### Calculated effective hole mass, band gap and effective electron mass of crystals that contain antimony

For 11 crystals that contain antimony, the effective hole mass, band gap and effective electron mass were calculated with GPAW at the TASK level and are given in the table. The crystal structures had been relaxed with r2SCAN before these calculations.

| crystal | structure | hole mass (mₑ) | band gap (eV) | electron mass (mₑ) |
|---|---|---|---|---|
| In4SbP3 | P-43m | 0.16 | 0.9 | 0.1 |
| Al2GaInSb4 | P-4m2 | 0.17 | 1.2 | 0.1 |
| Na3Sb | P6_3/mmc | 0.64 | 2.2 | 0.2 |
| B3Sb2As | P3m1 | 0.18 | 1.0 | 0.3 |
| BSb | zinc blende | 0.17 | 1.1 | 0.3 |
| AlSbAs2 | P3m1 | 0.26 | 0.3 | 0.3 |
| Al2SbAs | Pmn2_1 | 0.34 | 1.7 | 0.3 |
| CsMgSb | P4/nmm | 0.64 | 2.3 | 0.3 |
| Cs2Mg2SbP | P4mm | 0.77 | 2.5 | 0.4 |
| LiMgSb | P6_3mc | 0.39 | 2.3 | 0.4 |
| K2CuSb | Cmcm | 1.88 | 1.9 | 0.5 |

- Of all crystals in the table, Cs2Mg2SbP has the largest band gap, at 2.5 eV. AlSbAs2 has the smallest, at 0.3 eV.
- For most crystals in the table, a larger band gap corresponds to a larger effective hole mass.
- One exception is Al2GaInSb4. Its band gap is larger than that of AlSbAs2 (1.2 eV against 0.3 eV), but its effective hole mass, 0.17 mₑ, is smaller than that of AlSbAs2, 0.26 mₑ.
- The mean band gap is 2.4 eV for the 3 crystals that contain magnesium and 1.3 eV for all other crystals in the table.